For 7 crystals of three elements we calculated the mean nearest-neighbour distance and maximum atomic spin moment with MS-PBEl, using VASP 6.6.1. The results are collected in the table below.

```json
[
  {"crystal": "MnCdTe2", "structure": "P-4m2", "mean nearest-neighbour distance (Å)": 2.7783, "max. spin moment of an atom (μB)": 4.43},
  {"crystal": "MgVSe2", "structure": "C2/m", "mean nearest-neighbour distance (Å)": 2.6968, "max. spin moment of an atom (μB)": 2.59},
  {"crystal": "ScMnS2", "structure": "P4/mmm", "mean nearest-neighbour distance (Å)": 2.6067, "max. spin moment of an atom (μB)": 4.27},
  {"crystal": "FeNiSb", "structure": "P-62m", "mean nearest-neighbour distance (Å)": 2.5387, "max. spin moment of an atom (μB)": 2.39},
  {"crystal": "V6AlSn", "structure": "Pm-3", "mean nearest-neighbour distance (Å)": 2.4471, "max. spin moment of an atom (μB)": 0.35},
  {"crystal": "CoNiSe2", "structure": "R-3m", "mean nearest-neighbour distance (Å)": 2.2971, "max. spin moment of an atom (μB)": 0.82},
  {"crystal": "MgVO2", "structure": "C2/m", "mean nearest-neighbour distance (Å)": 2.1071, "max. spin moment of an atom (μB)": 2.49}
]
```

The largest mean nearest-neighbour distance in the table belongs to MnCdTe2, and the smallest mean nearest-neighbour distance belongs to MgVO2. Sorting by maximum atomic spin moment and by mean nearest-neighbour distance gives broadly similar orders, since crystals with a larger maximum atomic spin moment tend to have a larger mean nearest-neighbour distance. A counterexample: MgVO2 (maximum atomic spin moment 2.49 μB, mean nearest-neighbour distance 2.1071 Å) and V6AlSn (maximum atomic spin moment 0.35 μB, mean nearest-neighbour distance 2.4471 Å). The maximum atomic spin moment of MgVO2 is larger, yet its mean nearest-neighbour distance is smaller.